Computed longitudinal speed of sound, elastic constant C12 and Debye temperature of crystals of four elements

Calculations with PET-OMat-S in UPET 0.3.1 gave the longitudinal speed of sound, elastic constant C12 and Debye temperature for 11 crystals of four elements, which are tabulated below. These results did not indicate whether all listed crystals are accessible in practice, and some of them have been described only on paper.

| crystal | longitudinal speed of sound (km/s) | C12 (GPa) | elastic Debye temperature (K) |
|---|---|---|---|
| Ti2ZnNiO6 (R3) | 7.3 | 153.17 | 560 |
| Hf2Ti2NbN5 (R3m) | 6.9 | 161.08 | 575 |
| Ti3Co3SiGe2 (P-62m) | 6.4 | 107.23 | 490 |
| Al3NiCuRu (P4mm) | 6.3 | 117.50 | 485 |
| Nb8AlNi2Si (P422) | 6.0 | 137.15 | 415 |
| LiFePO4 (R-3) | 5.8 | 57.17 | 389 |
| TiTaAlW (P4mm) | 5.0 | 135.02 | 353 |
| Mn2CoCuSb2 (R3m) | 4.6 | 67.83 | 317 |
| TiSnPbC (P3m1) | 3.7 | 43.60 | 234 |
| GaIn4Sb3As2 (R3m) | 3.6 | 28.77 | 201 |
| BaHfAl4Au4 (P4mm) | 3.3 | 56.29 | 180 |

The elastic constant C12 ranged from 28.77 GPa for GaIn4Sb3As2 to 161.08 GPa for Hf2Ti2NbN5. Across the table, the elastic constant C12 and the Debye temperature mostly increased together. Against this tendency, the elastic constant C12 of Nb8AlNi2Si (137.15 GPa) exceeded that of Ti3Co3SiGe2 (107.23 GPa), while the Debye temperature of Nb8AlNi2Si, at 415 K, was lower than that of Ti3Co3SiGe2, at 490 K.